Calculations with r2SCAN in the unnamed code give the surface energy, mean nearest-neighbour distance, density of states near the Fermi level and work function of the 15 films with (10-11) faces listed here.

```
crystal,crystal structure,film,surface energy (J/m²),mean nearest-neighbour distance (Å),DOS within 0.2 eV of the Fermi level (states/eV per atom),work function (eV)
ZrB2(10-11),P6/mmm,8.6 Å,2.93,2.01,0.23,4.17
Ag3Au2(10-11),R-3m,9.9 Å,1.05,2.83,0.29,4.54
InAuSn(10-11),R-3m,8.0 Å,0.59,2.75,0.33,4.20
Mo2O3(10-11),R-3c,9.7 Å,2.38,1.99,0.33,3.94
TiB2(10-11),P6/mmm,6.1 Å,3.23,1.90,0.33,4.47
AgSnBi(10-11),R-3m,11.5 Å,0.49,2.87,0.40,4.44
AlGa8Ni6(10-11),R-3,11.1 Å,1.76,2.38,0.41,4.65
PtAs2(10-11),P-3m1,15.7 Å,0.58,2.48,0.43,4.80
Ta2N(10-11),P-31m,13.4 Å,3.06,2.11,0.48,3.63
Ir3W(10-11),P6_3/mmc,12.9 Å,3.46,2.65,0.75,4.88
ThAg2(10-11),P6/mmm,10.3 Å,1.15,2.91,0.78,3.47
Os(10-11),hcp,12.5 Å,3.77,2.62,0.78,5.30
Ta6V7(10-11),R-3m,12.8 Å,2.89,2.59,1.04,4.05
Ti(10-11),P6/mmm,15.9 Å,2.21,2.67,1.14,4.01
Ag2Pd7(10-11),P-31m,10.6 Å,1.64,2.71,1.37,4.77
```

Knowing the surface energy of a crystal in this table says little about its work function. The largest work function in the table belongs to Os(10-11) (5.30 eV), the smallest to ThAg2(10-11) (3.47 eV).